**Computed effective electron mass, effective hole mass and band gap for crystals of three elements**

The following table contains the effective electron mass, effective hole mass and band gap of 15 crystals of three elements. These values were obtained by calculation with PW91, run in VASP. These calculations were based on structures that had earlier been relaxed with PBEsol. The column of mean atomic mass followed from the formula alone and was not part of the calculated results.

| crystal | structure | electron mass (mₑ) | hole mass (mₑ) | band gap (eV) | mean atomic mass (u) |
|---|---|---|---|---|---|
| VGaC2 | P6_3mc | 0.631 | 0.8 | 0.378 | 36 |
| Au8SO3 | P-42m | 0.615 | 0.3 | 0.456 | 138 |
| Cd5Te4Se | R3m | 0.061 | 0.2 | 0.456 | 115 |
| Al3In4As7 | C2 | 0.046 | 0.1 | 0.594 | 76 |
| ZnCd3Se4 | P3m1 | 0.071 | 0.2 | 0.681 | 90 |
| Al3SbAs2 | P3m1 | 0.107 | 0.2 | 0.753 | 59 |
| Al2CS | R3m | 0.330 | 0.5 | 0.875 | 25 |
| LiGaS2 | P-3m1 | 0.390 | 0.5 | 1.446 | 35 |
| Zn4SiS6 | Cc | 0.245 | 0.7 | 1.711 | 44 |
| CaTeO4 | P6_222 | 0.532 | 3.8 | 2.431 | 39 |
| ZrSiO4 | P2_1 | 1.269 | 1.7 | 2.464 | 31 |
| Zr3HfO8 | R-3m | 0.848 | 0.7 | 3.445 | 48 |
| CaSeO4 | P6_222 | 0.593 | 3.6 | 3.916 | 31 |
| AlTlF4 | I4/mcm | 0.543 | 1.3 | 4.230 | 51 |
| CaPbF4 | R-3m | 0.587 | 4.6 | 4.606 | 54 |

No crystal in the table exceeded ZrSiO4 in effective electron mass (1.269 mₑ), and none fell below Al3In4As7 (0.046 mₑ). The table showed a tendency for the effective hole mass to be larger in crystals where the effective electron mass was larger. One exception was Zr3HfO8, whose effective electron mass of 0.848 mₑ was larger than the 0.532 mₑ of CaTeO4, while its effective hole mass, 0.7 mₑ, was smaller than that of CaTeO4, 3.8 mₑ. Splitting the table gave a mean effective electron mass of 0.771 mₑ for the 5 crystals that contain oxygen and of 0.301 mₑ for the others.